Crystals of two elements and their density and volume per atom

Listed here are 12 crystals of two elements with their density and volume per atom, calculated with PBE in the unnamed code. The mean atomic mass is not a calculated result. It follows from the formula.

```
crystal               density (g/cm³)  volume per atom (Å³)  mean atomic mass (u)
WGe (rock salt)                  12.4                  17.1                 128.2
TlB (rock salt)                  10.3                  17.4                 107.6
BiTe (rock salt)                  8.1                  34.4                 168.3
Nb2Br (R3m)                       7.3                  20.3                  88.6
Cs2Ta (cubic Laves)               6.3                  39.2                 148.9
GaAs (WC type)                    5.8                  20.6                  72.3
Ba3Bi2 (P-4m2)                    5.7                  48.6                 166.0
SbS (Cmcm)                        5.4                  23.8                  76.9
Ge2As (antifluorite)              5.3                  22.9                  73.4
SiC7 (Cm)                         3.3                   7.0                  14.0
ScF (zinc blende)                 3.2                  16.8                  32.0
SiO (Imma)                        2.1                  17.3                  22.0
```

The mean atomic mass tends to be higher in crystals whose density is higher. Compare TlB and Ba3Bi2. The density is 10.3 g/cm³ for TlB and 5.7 g/cm³ for Ba3Bi2. The mean atomic mass of TlB, 107.6 u, is nevertheless lower than that of Ba3Bi2, 166.0 u. Although Ba3Bi2 has the heavier atoms, its density is lower than that of TlB. This follows from its larger volume per atom, 48.6 Å³ against 17.4 Å³. A second deviation occurs for WGe and BiTe. Although the density of WGe is higher (12.4 g/cm³ against 8.1 g/cm³), its mean atomic mass is lower (128.2 u against 168.3 u). BiTe is less dense than WGe despite its heavier atoms, because each atom takes up more room, at 34.4 Å³ against 17.1 Å³. Of all entries, WGe has the highest density (12.4 g/cm³). SiO has the lowest (2.1 g/cm³).